A survey of crystals that contain silver by calculated transverse speed of sound, shear modulus, formation energy and Poisson's ratio

The table below collects the calculated transverse speed of sound, shear modulus, formation energy and Poisson's ratio of 7 crystals that contain silver, obtained with PBEsol in VASP 6.6.1.

```
crystal       structure  transverse speed of sound (km/s)  shear modulus (GPa)  formation energy (eV/atom)  Poisson's ratio
Sc2AgAsSe2        I-4m2                              1.21                 6.48                       -0.89             0.44
TlAgS2            I-42d                              1.52                14.45                       -0.15             0.38
CsKAg4IBrCl4         Pm                              0.89                 3.48                       -0.93             0.35
Y3InAg2           P-3m1                              1.93                25.91                       -0.42             0.34
Al2CuAg             R3m                              2.60                42.22                       -0.04             0.33
MgAgP            P4/nmm                              2.64                36.45                       -0.31             0.32
K2Ag2TeSe          P4mm                              1.63                13.40                       -0.61             0.29
```

At the top of the range in formation energy stands Al2CuAg with -0.04 eV/atom, while CsKAg4IBrCl4, with -0.93 eV/atom, sits at the bottom. Where the formation energy is higher, the shear modulus is usually higher too. Against this tendency, TlAgS2 has a higher formation energy than Y3InAg2 (-0.15 eV/atom against -0.42 eV/atom) but a lower shear modulus (14.45 GPa against 25.91 GPa).